The table below lists the density, volume per atom and Poisson's ratio of 13 crystals of two elements, all calculated with PBE in CP2K.

| crystal | structure | density (g/cm³) | volume per atom (Å³) | Poisson's ratio |
|---|---|---|---|---|
| MoN | NiAs type | 8.98 | 10.2 | 0.342 |
| Re3W | P4/mmm | 20.31 | 15.2 | 0.338 |
| ZrRu | CsCl type | 9.05 | 17.6 | 0.312 |
| TaRu3 | Cu3Au type | 13.62 | 14.8 | 0.298 |
| PbS | rock salt | 7.30 | 27.2 | 0.258 |
| TaTe4 | P4/mcc | 7.38 | 31.1 | 0.254 |
| ScAs | rock salt | 4.82 | 20.7 | 0.238 |
| PtP2 | Pa-3 | 8.95 | 15.9 | 0.219 |
| Si5Ge | P3m1 | 2.82 | 20.9 | 0.207 |
| GeSe | rock salt | 5.55 | 22.7 | 0.201 |
| SiGe7 | P-43m | 4.73 | 23.5 | 0.197 |
| TaSi2 | P6_222 | 8.95 | 14.7 | 0.192 |
| BAs | zinc blende | 5.08 | 14.0 | 0.133 |

Crystals with a higher Poisson's ratio tend to have a higher density as well, though not in every case. Compare ScAs with TaSi2. ScAs has a higher Poisson's ratio, 0.238 against 0.192, and still its density, at 4.82 g/cm³, is lower than that of TaSi2, at 8.95 g/cm³. Si5Ge and BAs break the pattern too: Si5Ge has the higher Poisson's ratio (0.207 against 0.133), yet its density is lower than that of BAs (2.82 g/cm³ against 5.08 g/cm³).